For 11 films with (010) faces, the minimum direct gap and electron affinity were calculated with LDA using SIESTA 5.4.2 and are given below. Structural relaxation was done separately, with PBEsol, before these calculations.

| crystal | crystal structure | film | minimum direct gap (eV) | electron affinity (eV) |
|---|---|---|---|---|
| SiGeP2(010) | Cm | 3.5 Å | 1.0 | 4.6 |
| ZnSiN2(010) | Pna2_1 | 12.5 Å | 3.0 | 3.4 |
| Ta2O5(010) | Pmmn | 19.5 Å | 1.8 | 5.0 |
| ZrO2(010) | Pca2_1 | 15.2 Å | 3.4 | 3.9 |
| PdPtTe4(010) | P2_1/c | 6.8 Å | 0.3 | 4.8 |
| AlGaInSb3(010) | Imm2 | 8.9 Å | 0.6 | 4.1 |
| ZnCd3Se2S2(010) | Cm | 6.2 Å | 2.1 | 4.0 |
| Li2ScBiS4(010) | C2/m | 7.6 Å | 2.3 | 3.3 |
| Cd2SnO4(010) | Pbam | 10.0 Å | 0.7 | 5.6 |
| Rb2CaHfSe4(010) | C2/m | 8.1 Å | 2.1 | 2.5 |
| CsPbBr3(010) | Pnma | 4.5 Å | 3.8 | 2.5 |

Among these crystals, the minimum direct gap is largest for CsPbBr3(010), at 3.8 eV, and smallest for PdPtTe4(010), at 0.3 eV. The minimum direct gap and the electron affinity tend to run in opposite directions: a larger minimum direct gap usually comes with a smaller electron affinity. ZrO2(010) does not follow this tendency: its minimum direct gap is larger than that of Rb2CaHfSe4(010) (3.4 eV compared with 2.1 eV), yet its electron affinity is larger (3.9 eV compared with 2.5 eV).